We calculated the bulk modulus, lattice parameter a and elastic constant C11 of 6 crystals of space group P-31m with MACE-MPA-0+D3(BJ) in MACE, and the table summarizes the results.

| crystal | bulk modulus (GPa) | a (Å) | C11 (GPa) |
|---|---|---|---|
| YSiTe3 | 18.8 | 7.1400 | 59.5 |
| GeBiTe3 | 32.5 | 7.3483 | 60.8 |
| SiBiTe3 | 31.8 | 7.1575 | 64.0 |
| GeSn2Se6 | 26.3 | 6.4900 | 94.8 |
| BaCaSb4O12 | 97.2 | 5.3104 | 230.2 |
| GaSiO3 | 145.5 | 4.6923 | 333.2 |

Crystals with a higher elastic constant C11 mostly have a smaller lattice parameter a, though this is a tendency and not a strict rule. The trend does not hold for GeBiTe3 and YSiTe3. The elastic constant C11 is 60.8 GPa for GeBiTe3 and 59.5 GPa for YSiTe3, while the lattice parameter a is 7.3483 Å and 7.1400 Å respectively, so the lattice parameter a of GeBiTe3 is larger.